Values of longitudinal speed of sound, transverse speed of sound and shear modulus for 9 crystals that contain oxygen are given below. They were computed with the unnamed code using PBEsol.

| crystal | longitudinal speed of sound (km/s) | transverse speed of sound (km/s) | shear modulus (GPa) |
|---|---|---|---|
| Cs4AgAu3O4 (Fmm2) | 2.37 | 1.187 | 9.7 |
| Ti2SnO6 (C2) | 2.41 | 1.677 | 8.6 |
| Ba2Cu2O3 (C2/m) | 3.81 | 1.855 | 17.9 |
| CdCu2SiSeO3 (Cm) | 4.92 | 2.184 | 28.5 |
| LiTaO3 (R3c) | 5.75 | 3.449 | 88.7 |
| TiNi4PbO8 (F-43m) | 5.77 | 2.391 | 38.7 |
| Ba2ZrHfO6 (P4/mmm) | 6.41 | 3.726 | 101.9 |
| Ba3SrNb2Al2O12 (I4mm) | 7.14 | 4.201 | 109.2 |
| LaYAl2O6 (P4/mmm) | 8.10 | 4.819 | 141.0 |

The largest value of shear modulus belongs to LaYAl2O6 (141.0 GPa), the smallest to Ti2SnO6 (8.6 GPa). A higher shear modulus mostly goes with a higher transverse speed of sound. Cs4AgAu3O4 and Ti2SnO6 do not follow this tendency. The shear modulus of Cs4AgAu3O4 is higher (9.7 GPa vs. 8.6 GPa), yet its transverse speed of sound is lower than that of Ti2SnO6 (1.187 km/s vs. 1.677 km/s).

These calculations do not show whether all of these crystals can be made. Some exist only on paper.